The table lists the net spin moment per atom and band gap of 7 crystals that contain fluorine, calculated with r2SCAN+rVV10 in the unnamed plane-wave code. The geometries come from a prior relaxation with PBE. The mean atomic mass is taken from the formulas. It is not an output of the calculations.

| crystal | net moment per atom (μB) | band gap (eV) | mean atomic mass (u) |
|---|---|---|---|
| MnZnF4 (P4/mmm) | 0.8 | 2.0 | 32.72 |
| CaMnF4 (I4/mcm) | 0.8 | 3.2 | 28.50 |
| SrMnF4 (I4/mcm) | 0.8 | 2.8 | 36.43 |
| MgMnF4 (P4/mmm) | 0.8 | 3.3 | 25.87 |
| MnPtF6 (R-3) | 0.6 | 0.9 | 45.50 |
| NiPtF6 (R-3) | 0.2 | 2.0 | 45.97 |
| FeF2 (rutile) | 0.0 | 1.3 | 31.28 |

Of all entries, MgMnF4 has the largest band gap, at 3.3 eV, and MnPtF6 the smallest band gap, at 0.9 eV. Across the table, a larger net spin moment per atom and a larger band gap generally occur together. MnPtF6 runs against this trend: its net spin moment per atom is larger than that of NiPtF6 (0.6 μB against 0.2 μB), yet its band gap is smaller (0.9 eV against 2.0 eV).